A comparison of crystals of space group P1 by shear modulus, bulk modulus and mean nearest-neighbour distance

For this report I calculated the shear modulus, bulk modulus and mean nearest-neighbour distance of 15 crystals of space group P1 with SevenNet-l3i5, using SevenNet, and the results are collected in the table.

\begin{tabular}{lrrr}
\hline
crystal & shear modulus (GPa) & bulk modulus (GPa) & mean nearest-neighbour distance (Å) \\
\hline
AlGa3TeSeS2 & 12.2 & 28.56 & 2.392 \\
Al5Ga7C3 & 15.0 & 54.41 & 2.081 \\
AlGa2In2Sb5 & 15.8 & 35.35 & 2.727 \\
Ga2CuAgTe2SeS & 17.0 & 49.14 & 2.453 \\
ZnCu2GeTeSe3 & 19.8 & 57.04 & 2.453 \\
Zn2CdSnO4 & 23.3 & 89.46 & 2.053 \\
Ca4Zr4S7O5 & 26.4 & 61.16 & 2.225 \\
MgZn2CdO4 & 33.6 & 114.21 & 2.019 \\
Ni4SbAsP2S4 & 37.2 & 107.38 & 2.262 \\
AlInAg2O4 & 38.9 & 126.15 & 2.027 \\
Mg4Hf2SiGeN8 & 60.2 & 140.75 & 1.938 \\
Hf4SO7 & 62.2 & 132.37 & 2.103 \\
La2YScBe4O10 & 62.7 & 83.59 & 1.765 \\
Ti2TaVO8 & 72.3 & 185.37 & 1.931 \\
Al5GaWO12 & 90.4 & 196.94 & 1.900 \\
\hline
\end{tabular}

- The mean nearest-neighbour distance ranges from 1.765 Å for La2YScBe4O10 to 2.727 Å for AlGa2In2Sb5.
- Crystals with a larger mean nearest-neighbour distance mostly have a lower shear modulus, though this is a tendency and not a strict rule.
- An example that breaks the pattern is Hf4SO7 compared with MgZn2CdO4. Its mean nearest-neighbour distance (2.103 Å) is larger than that of MgZn2CdO4 (2.019 Å), and still its shear modulus (62.2 GPa) is higher than the 33.6 GPa of MgZn2CdO4.
- ZnCu2GeTeSe3 and Al5Ga7C3 also do not follow the pattern. With 2.453 Å, ZnCu2GeTeSe3 has the larger mean nearest-neighbour distance of the two (Al5Ga7C3 has 2.081 Å), but its shear modulus is higher: 19.8 GPa for ZnCu2GeTeSe3 and 15.0 GPa for Al5Ga7C3.